I calculated the effective hole mass and band gap of 6 sheets that contain selenium with LDA, using FLEUR MaX-R8.1, and the values are collected in the table below. The crystal structures I started from were relaxed with PBE+D3(BJ).

| crystal | form | hole mass (mₑ) | band gap (eV) |
|---|---|---|---|
| MoSe2 | 2 layers | 1.3 | 1.1 |
| WSe2 | 2 layers | 1.2 | 1.2 |
| MoSeS | single layer | 0.7 | 1.7 |
| WSeS | 4 layers | 0.6 | 0.8 |
| SnSe2 | 2 layers | 0.3 | 0.5 |
| HfSeS | 2 layers | 0.2 | 0.5 |

Where the band gap is larger, the effective hole mass is mostly larger as well. I'd point out MoSeS and MoSe2 as a counterexample. MoSeS has a band gap of 1.7 eV and MoSe2 one of 1.1 eV, while their effective hole masses are 0.7 mₑ and 1.3 mₑ, so the effective hole mass of MoSeS is smaller. Of all the crystals here, MoSe2 has the largest effective hole mass, 1.3 mₑ, and HfSeS the smallest effective hole mass, 0.2 mₑ. Among the 3 crystals that contain sulfur, the mean effective hole mass is 0.5 mₑ, compared with 0.9 mₑ for the remaining ones.